# Computed distance to the site's neighbours and change in volume per atom for germanium-doped crystals

Calculations with PBEsol in GPAW give the distance to the site's neighbours and change in volume per atom of 15 germanium-doped crystals, collected in the table.

| crystal | crystal structure | defect | mean distance to neighbours (Å) | change in volume (%) |
|---|---|---|---|---|
| Na3Bi | Fm-3m | Ge-doped, cell of 32 atoms | 3.18 | -1.160 |
| Ti2NbAl12Mo | Pmmm | Ge-doped, cell of 32 atoms | 2.79 | -0.171 |
| Be4GaRe | F-43m | Ge-doped, cell of 48 atoms | 2.60 | -0.099 |
| Al5PtW2 | P4/mmm | Ge-doped, cell of 32 atoms | 2.80 | 0.257 |
| Li15Si4 | I-43d | Ge-doped, cell of 38 atoms | 2.76 | 0.283 |
| HfVSi | P4/nmm | Ge-doped, cell of 24 atoms | 2.65 | 0.418 |
| NbSi2 | P6_422 | Ge-doped, cell of 27 atoms | 2.86 | 0.552 |
| Co2NiSi6 | P-3m1 | Ge-doped, cell of 36 atoms | 2.35 | 0.599 |
| AlCuTe2 | I-42d | Ge-doped, cell of 32 atoms | 2.74 | 0.726 |
| AlGaAg2Se4 | I-4 | Ge-doped, cell of 32 atoms | 2.53 | 0.892 |
| AlIn2As3 | Imm2 | Ge-doped, cell of 30 atoms | 2.50 | 1.232 |
| Si5SnC6 | Cm | Ge-doped, cell of 24 atoms | 1.97 | 1.235 |
| Zn2PI | R3m | Ge-doped, cell of 28 atoms | 2.40 | 1.274 |
| WC | Immm | Ge-doped, −1.5% biaxial strain in the (110) plane, cell of 32 atoms | 2.44 | 3.518 |
| AlBP2 | R3m | Ge-doped, cell of 28 atoms | 2.42 | 3.680 |

A larger change in volume per atom mostly goes with a smaller distance to the site's neighbours. Ge-doped NbSi2 departs from this trend: its change in volume per atom of 0.552 % exceeds the -0.099 % of Ge-doped Be4GaRe, yet its distance to the site's neighbours of 2.86 Å is larger than the 2.60 Å of Ge-doped Be4GaRe. With 3.18 Å, Ge-doped Na3Bi shows the largest distance to the site's neighbours. Ge-doped Si5SnC6 shows the smallest, with 1.97 Å.